Calculated effective hole mass, mean nearest-neighbour distance and effective electron mass for crystals that contain lead

Below are effective hole mass, mean nearest-neighbour distance and effective electron mass of 11 crystals that contain lead. We calculated them with SIESTA 5.4.2 at the vdW-DF-cx level. Mean atomic masses were not calculated. They were taken from the formulas.

| crystal | structure | mean atomic mass (u) | hole mass (mₑ) | mean nearest-neighbour distance (Å) | electron mass (mₑ) |
|---|---|---|---|---|---|
| TaPb2SbO6 | Pmm2 | 81.3 | 1.2 | 2.08 | 0.454 |
| TaPb2BiO6 | R-3 | 90.0 | 1.6 | 2.15 | 0.731 |
| GePbO2 | P4mm | 78.0 | 1.2 | 2.17 | 0.245 |
| GePbO2 | P4/nmm | 78.0 | 0.9 | 2.20 | 0.292 |
| PbO | P4/nmm | 111.6 | 3.7 | 2.36 | 0.295 |
| PbF2 | Pnma | 81.7 | 1.6 | 2.49 | 0.925 |
| CsPbF3 | cubic perovskite | 79.4 | 0.4 | 2.63 | 0.426 |
| Hg2Pb3S5 | C2/m | 118.3 | 0.4 | 2.82 | 0.279 |
| CsPbCl3 | cubic perovskite | 89.3 | 0.2 | 3.07 | 0.262 |
| CsPbBr3 | cubic perovskite | 116.0 | 0.2 | 3.21 | 0.202 |
| CsPbI3 | cubic perovskite | 144.2 | 0.1 | 3.41 | 0.154 |

The largest effective hole mass in the table belongs to PbO, at 3.7 mₑ. The smallest belongs to CsPbI3, at 0.1 mₑ. Where the effective hole mass is larger, the mean nearest-neighbour distance is usually smaller.

The tendency does not hold for PbO compared with TaPb2SbO6. PbO has the larger effective hole mass, 3.7 mₑ against 1.2 mₑ. Its mean nearest-neighbour distance of 2.36 Å is still larger than the 2.08 Å of TaPb2SbO6. Among the entries, 4 contain caesium. Their effective hole mass averages 0.2 mₑ, while the other crystals average 1.5 mₑ.